Using the unnamed code, we computed the formation energy and volume per atom of 8 crystals of space group Cm at the PBE level. The results are listed in the table.

```
crystal        formation energy (eV/atom)  volume per atom (Å³)
ZnSiO3                              −1.95                11.024
ScAlN2                              −1.44                12.338
YSc2Al3N6                           −1.30                11.099
Sr2Ca2LiGaAs4                       −0.98                26.408
YSc2Ga3N6                           −0.82                11.681
YSc2In3N6                           −0.71                12.824
Al2GaB3P6                           −0.21                16.161
SiGe5Sn6                             0.06                29.684
```

The highest formation energy in the table belongs to SiGe5Sn6 (0.06 eV/atom) and the lowest formation energy to ZnSiO3 (−1.95 eV/atom). For the majority of entries, a crystal whose volume per atom is larger than that of another also has a higher formation energy. This trend is not without exceptions. Sr2Ca2LiGaAs4 has a larger volume per atom than YSc2In3N6 (26.408 Å³ against 12.824 Å³), yet its formation energy is lower (−0.98 eV/atom against −0.71 eV/atom).